## Computed distance to the site's neighbours, change in volume per atom and substitution energy of point defects in crystals that contain yttrium

We calculate the distance to the site's neighbours, change in volume per atom and substitution energy of 9 point defects in crystals that contain yttrium with PBEsol, using VASP, and collect the results in the table below.

| crystal | crystal structure | defect | mean distance to neighbours (Å) | change in volume (%) | substitution energy (eV) |
|---|---|---|---|---|---|
| YScTa2O8 | P2 | Nb-doped, cell of 24 atoms | 2.005 | -0.3 | 0.521 |
| YTaO4 | P2/c | Nb-doped, cell of 24 atoms | 2.021 | -0.2 | 0.440 |
| YGa4InN6 | P3m1 | O-doped, cell of 36 atoms | 2.133 | 1.0 | -1.553 |
| Y2Si2O7 | C2/m | Hf-doped, cell of 33 atoms | 2.142 | -1.7 | 2.692 |
| YSc3O6 | R3 | Sn-doped, cell of 40 atoms | 2.208 | 1.8 | 6.547 |
| YSc2InN4 | I-4m2 | Zr-doped, cell of 32 atoms | 2.248 | -1.4 | -0.431 |
| LaYO3 | P3m1 | Cd-doped, cell of 30 atoms | 2.263 | 0.5 | 8.161 |
| YNbO4 | P2/c | Sc-doped, cell of 24 atoms | 2.268 | -2.5 | 0.967 |
| YAlNi | P-62m | Li-doped, cell of 27 atoms | 2.879 | 1.7 | 1.322 |

The change in volume per atom spans from -2.5 % for Sc-doped YNbO4 to 1.8 % for Sn-doped YSc3O6. We find no clear connection between the substitution energy and the change in volume per atom here. The defects are neutral, and their energies refer to atoms exchanged with the pure elements.